Crystals of space group R3: effective hole mass, minimum direct gap and formation energy

We calculated the effective hole mass, minimum direct gap and formation energy of 13 crystals of space group R3 with LDA. The calculations were run in VASP 6.6.1. The results are in the table. Unlike the other columns, the mean atomic mass is not calculated. It is taken from the formula.

```
crystal     mean atomic mass (u)  hole mass (mₑ)  minimum direct gap (eV)  formation energy (eV/atom)
Zn4CdSnO6                     49             0.6                     1.63                      −1.546
Li2NbSbO6                     32             1.9                     3.10                      −2.456
Os4Si3Ge                     115             1.1                     0.51                      −0.272
ScAlGa2Se6                    69             0.8                     0.84                      −0.812
Hf3Si3N8                      52             1.4                     2.70                      −1.506
TiMn2SnO6                     37             2.0                     0.46                      −2.156
NaLiTaVO6                     36             2.6                     2.23                      −2.780
Al2GaInS6                     43             0.6                     1.85                      −0.928
HfPbBi2O6                     90             0.8                     2.27                      −2.146
Al3GaO6                       25             1.7                     5.18                      −3.176
LuAlGa2S6                     53             1.0                     1.18                      −1.129
ScAlGa2O6                     31             2.0                     4.03                      −2.948
Zn6TeSe5                      76             0.2                     1.15                      −0.602
```

There is a trend in the table. Crystals with a larger effective hole mass tend to have a lower formation energy. The trend does not hold for Os4Si3Ge and Zn4CdSnO6. Os4Si3Ge has an effective hole mass of 1.1 mₑ and Zn4CdSnO6 one of 0.6 mₑ. Still, the formation energy of Os4Si3Ge is higher: −0.272 eV/atom against −1.546 eV/atom.

TiMn2SnO6 and Al3GaO6 do not follow the trend either. The formation energy of TiMn2SnO6 (−2.156 eV/atom) is higher than the formation energy of Al3GaO6 (−3.176 eV/atom). This is even though the effective hole mass of TiMn2SnO6 (2.0 mₑ) is larger than that of Al3GaO6 (1.7 mₑ). The mean effective hole mass is 1.7 mₑ for the 7 crystals that contain oxygen. It is 0.8 mₑ for the other crystals. The effective hole mass is largest for NaLiTaVO6, at 2.6 mₑ. It is smallest for Zn6TeSe5, at 0.2 mₑ.